The table below gives the density of states near the Fermi level and distance to the site's neighbours of 9 point defects in crystals that contain germanium, calculated with r2SCAN in VASP.

```
crystal    crystal structure                      defect  DOS within 0.4 eV of the Fermi level (states/eV per atom)  mean distance to neighbours (Å)
Si4GeSn3               P-43m  As-doped, cell of 32 atoms                                                      0.161                           2.5022
Si5Ge2C3                  Cm  Bi-doped, cell of 30 atoms                                                      0.129                           2.3852
Si7Ge3Sn2               P3m1  Sb-doped, cell of 36 atoms                                                      0.185                           2.5762
Pt8Si3Ge                C2/m                    11.1% Ga                                                      0.273                           2.5282
SrAg2Ge2              I4/mmm  Ba-doped, cell of 25 atoms                                                      0.318                           3.4786
GeSnSe4                    –             16.7% Sb, sheet                                                      0.169                           2.6981
GePb3C2                 P3m1                     12.5% B                                                      0.177                           2.3589
Ti2Si3Ge                C222                    16.7% Ga                                                      0.416                           2.7131
Hf3Ge2                P4/mbm                    8.33% Zr                                                      0.577                           2.7996
```

If we sort the table by density of states near the Fermi level, Hf3Ge2 with 8.33% Zr comes out on top with 0.577 states/eV per atom and Bi-doped Si5Ge2C3 at the bottom with 0.129 states/eV per atom. On the whole, distance to the site's neighbours and density of states near the Fermi level move in the same direction here. Crystals with a larger distance to the site's neighbours mostly show a higher density of states near the Fermi level. The tendency does not hold everywhere. Take As-doped Si4GeSn3 and GePb3C2 with 12.5% B: As-doped Si4GeSn3 has the larger distance to the site's neighbours, 2.5022 Å against 2.3589 Å, but its density of states near the Fermi level of 0.161 states/eV per atom is lower than the 0.177 states/eV per atom of GePb3C2 with 12.5% B. Another pair that goes against the trend is GeSnSe4 with 16.7% Sb and Pt8Si3Ge with 11.1% Ga. The distance to the site's neighbours of GeSnSe4 with 16.7% Sb is larger, 2.6981 Å versus 2.5282 Å, but its density of states near the Fermi level of 0.169 states/eV per atom is lower than the 0.273 states/eV per atom of Pt8Si3Ge with 11.1% Ga.